### Films with (110) faces that contain sulfur: mean nearest-neighbour distance, electron affinity, surface energy and minimum direct gap

Here 15 films with (110) faces that contain sulfur appear with their mean nearest-neighbour distance, electron affinity, surface energy and minimum direct gap, each computed with r2SCAN using VASP.

| crystal | crystal structure | film | mean nearest-neighbour distance (Å) | electron affinity (eV) | surface energy (J/m²) | minimum direct gap (eV) |
|---|---|---|---|---|---|---|
| HgS(110) | zinc blende | 4.2 Å | 2.475 | 4.28 | 0.185 | 1.5 |
| TiSnS4(110) | Imma | 10.0 Å | 2.383 | 5.35 | 0.336 | 1.2 |
| Cd3SeS2(110) | Cmc2_1 | 18.8 Å | 2.543 | 4.45 | 0.380 | 1.8 |
| ZrSnS4(110) | Imma | 5.1 Å | 2.394 | 4.66 | 0.401 | 1.7 |
| Mg2SeS(110) | P4/mmm | 8.0 Å | 2.599 | 2.79 | 0.429 | 3.0 |
| InAgS2(110) | I-42d | 6.3 Å | 2.432 | 4.18 | 0.454 | 1.9 |
| ReMoTe2S2(110) | Imm2 | 10.0 Å | 2.465 | 4.43 | 0.455 | 0.4 |
| Zn2CdS3(110) | Cmc2_1 | 5.8 Å | 2.308 | 3.47 | 0.508 | 2.8 |
| CuInS2(110) | I-42d | 7.8 Å | 2.297 | 4.23 | 0.519 | 1.0 |
| ZnS(110) | zinc blende | 11.4 Å | 2.288 | 3.39 | 0.547 | 2.9 |
| GaCuS2(110) | I-42d | 7.5 Å | 2.231 | 3.69 | 0.550 | 1.8 |
| Li2S(110) | antifluorite | 10.1 Å | 2.411 | 1.67 | 0.603 | 4.0 |
| GaInS3(110) | C2/m | 11.0 Å | 2.297 | 5.25 | 0.687 | 0.5 |
| Zn3SO2(110) | Cmc2_1 | 10.2 Å | 2.002 | 4.41 | 0.722 | 2.2 |
| BeS(110) | zinc blende | 5.2 Å | 2.045 | 4.02 | 0.745 | 3.0 |

ReMoTe2S2(110) shows the smallest minimum direct gap, 0.4 eV, and Li2S(110) the largest, 4.0 eV. A larger minimum direct gap tends to go with a smaller electron affinity. Cd3SeS2(110) and CuInS2(110) go against this tendency: Cd3SeS2(110) has the larger minimum direct gap (1.8 eV against 1.0 eV), yet its electron affinity is larger (4.45 eV against 4.23 eV). The tendency fails again for TiSnS4(110) against ReMoTe2S2(110). With 1.2 eV, TiSnS4(110) has a larger minimum direct gap than ReMoTe2S2(110) with 0.4 eV, while its electron affinity, 5.35 eV, is larger than the 4.43 eV of ReMoTe2S2(110). Of the crystals, 3 contain indium. Their mean minimum direct gap is 1.1 eV, compared with 2.2 eV for the rest.